Crystals that contain tellurium: Fermi velocity and density of states near the Fermi level from calculation

We calculated the Fermi velocity and density of states near the Fermi level of 6 crystals that contain tellurium using SCAN as implemented in GPAW 26.7.0. The table below collects the values. The calculations started from structures that had already been relaxed with PBE+D3(BJ). The column of mean atomic masses derived from the formulas, not from the calculations.

```
crystal            mean Fermi velocity (×10⁵ m/s)  mean atomic mass (u)  DOS within 0.2 eV of the Fermi level (states/eV per atom)
SnTeS (R3m)                                 6.707                  92.8                                                      0.577
TiTe2 (CdI2 type)                           4.867                 101.0                                                      0.412
NbTe2 (CdI2 type)                           4.875                 116.0                                                      0.608
SnTe2 (CdI2 type)                          10.154                 124.6                                                      0.503
HfTe2 (CdI2 type)                           4.947                 144.6                                                      0.252
PtTe2 (CdI2 type)                           6.049                 150.1                                                      0.395
```

The highest density of states near the Fermi level belonged to NbTe2 (0.608 states/eV per atom), the lowest to HfTe2 (0.252 states/eV per atom). The density of states near the Fermi level and the mean atomic mass tended to move in opposite directions in this table. The tendency did not hold for NbTe2 and SnTeS. Although NbTe2 had the higher density of states near the Fermi level, 0.608 states/eV per atom against 0.577 states/eV per atom, its mean atomic mass was higher (116.0 u against 92.8 u).